For 7 crystals of space group P2/m we tabulate the formation energy, mean nearest-neighbour distance and density. These are computed results, obtained with PBEsol using VASP 6.6.1.

```
crystal,formation energy (eV/atom),mean nearest-neighbour distance (Å),density (g/cm³)
Au2PdPt,-0.02,2.811,18.27
Y6ScGaN8,-1.63,2.337,5.91
Ti8Si5Ge3,-0.58,2.603,5.23
WSiGe4O8,-1.62,1.908,5.77
LiGa2Cd,-0.13,2.751,6.17
NiPd2IrSi8,-0.41,2.390,6.39
FeCoNiPd,0.05,2.529,9.83
```

As a general trend, a crystal with a larger mean nearest-neighbour distance tends to have a higher formation energy too. The trend does not hold for LiGa2Cd and FeCoNiPd. Although the mean nearest-neighbour distance of LiGa2Cd is larger (2.751 Å against 2.529 Å), its formation energy of −0.13 eV/atom is lower than the 0.05 eV/atom of FeCoNiPd. The largest mean nearest-neighbour distance in the table belongs to Au2PdPt, at 2.811 Å, and the smallest to WSiGe4O8, at 1.908 Å.